We calculated the elastic constant C33, elastic constant C12 and isotopically pure lattice thermal conductivity at 300 K of 7 crystals that contain antimony with PET-OMAD-S in UPET, and the table collects the results.

```
crystal    structure  C33 (GPa)  C12 (GPa)  lattice thermal conductivity at 300 K, single isotopes (W/(m K))
Al2GaSb3       I-4m2         73       16.7                                                                32
InAlSb2        P-4m2         67       18.8                                                                13
Al2InSb3       I-4m2         68       19.0                                                                13
Ga3In2Sb5        R3m         88       28.4                                                                 8
AlGa2SbP2      I-4m2         99       31.0                                                                18
GaAlSb2         P3m1        101       33.4                                                                26
Al6SbAs4P       P3m1        133       48.9                                                                24
```

Among these crystals, Al2GaSb3 has the lowest elastic constant C12, 16.7 GPa, while that of Al6SbAs4P is highest, 48.9 GPa. A higher elastic constant C12 tends to go with a higher elastic constant C33 in this table. The tendency does not hold for InAlSb2 and Al2GaSb3. Although InAlSb2 has the higher elastic constant C12, 18.8 GPa compared with 16.7 GPa, its elastic constant C33 of 67 GPa is lower than the 73 GPa of Al2GaSb3. Of the crystals listed, 3 contain indium. Their mean elastic constant C12 is 22.1 GPa, compared with 32.5 GPa for the others.